**Table of effective electron mass and minimum direct gap: crystals that contain strontium**

Below are effective electron mass and minimum direct gap for 13 crystals that contain strontium. The values come from LDA calculations run in VASP. Structures come from an earlier relaxation with PBEsol.

```
crystal     structure  electron mass (mₑ)  minimum direct gap (eV)
Sr2ZrSnO6        I4/m               0.517                     4.08
Sr2ZrHfO6        I4/m               0.668                     3.86
BaSrZrSnO6       Pmmm               0.409                     3.72
Sr3Zr2HfO9       Cmmm               0.477                     3.62
SrCaH4         Pmc2_1               0.648                     3.49
BaSrZr2O6        Amm2               0.514                     3.44
BaSrZr2O6      P4/mmm               0.474                     3.41
BaSrZrHfO6       Pmmm               0.467                     3.39
BaSrZr2O6       Fm-3m               0.474                     3.17
Sr4GeSnO8        C2/m               0.376                     2.83
BaSrZrTiO6       Pmmm               0.570                     2.33
Ba2SrTi3O9       Amm2               0.654                     2.32
Sr4SnPbO8        C2/m               0.497                     2.22
```

The effective electron mass ranges from 0.376 mₑ for Sr4GeSnO8 to 0.668 mₑ for Sr2ZrHfO6. Across these crystals, minimum direct gap does not follow effective electron mass in any clear way. Mean effective electron mass: 0.450 mₑ for the 4 crystals that contain tin, 0.550 mₑ for the others. Similar effective electron mass does not mean similar minimum direct gap. For SrCaH4 and Ba2SrTi3O9, the effective electron mass is 0.648 mₑ and 0.654 mₑ, the minimum direct gap 3.49 eV and 2.32 eV.

Calculations of this kind do not show whether all these crystals can be made. Some exist only on paper.